Computed density and volume per atom for a set of crystals of space group Cm that contain oxygen

Calculations with PET-OMat-S in UPET gave the density and volume per atom of the 8 crystals of space group Cm that contain oxygen shown below. The mean atomic mass follows directly from each formula and is not a calculated quantity.

```
crystal     mean atomic mass (u)  density (g/cm³)  volume per atom (Å³)
MgMnSeO                    43.55              4.6                  15.7
Ta3BiN4O4                  72.65              8.3                  14.5
MgZn3Cd2O6                 45.10              5.4                  13.8
ZnCdCu2O4                  46.11              5.9                  13.1
NbVMoO6                    37.31              5.0                  12.5
HfTiV2O8                   38.02              5.1                  12.3
ZrTi2GeO8                  32.30              4.4                  12.3
Sc2AlGaO6                  28.26              4.1                  11.4
```

The volume per atom and the mean atomic mass broadly increase together across the table. The trend does not hold for MgMnSeO against ZnCdCu2O4. Although MgMnSeO has a larger volume per atom, 15.7 Å³ compared with 13.1 Å³, its mean atomic mass of 43.55 u is lower than the 46.11 u of ZnCdCu2O4. No crystal in the table exceeds the volume per atom of MgMnSeO, which is 15.7 Å³. None falls below that of Sc2AlGaO6, which is 11.4 Å³. Some of these crystals exist only on paper. Calculations of this kind do not show which of them can be made.